Results for crystals that contain sulfur: density and band gap

Below are density and band gap for 10 crystals that contain sulfur, as obtained from calculations with PBE in VASP. Whether each of these crystals can actually be made is not established by calculations of this kind, and some are known only on paper.

| crystal | structure | density (g/cm³) | band gap (eV) |
|---|---|---|---|
| CdZnS2 | Pmmm | 5.357 | 0.00 |
| Cu2AuAsSe2S2 | Cmm2 | 5.896 | 0.00 |
| V2S5 | I4/mmm | 2.124 | 0.00 |
| NiS | zinc blende | 4.688 | 0.00 |
| Sr2MgReS6 | I4/m | 4.382 | 0.00 |
| Pb2BiPS6 | C2/m | 5.934 | 0.00 |
| Ta2S5 | Pmm2 | 5.418 | 0.00 |
| Cd3CoSe3S | Amm2 | 5.189 | 0.16 |
| ZnPb2S3 | P3m1 | 5.409 | 0.96 |
| BaPbSO5 | Cm | 5.367 | 3.52 |

Band gap and density show no consistent connection in these data. Of all entries, Pb2BiPS6 shows the highest density (5.934 g/cm³) and V2S5 the lowest (2.124 g/cm³).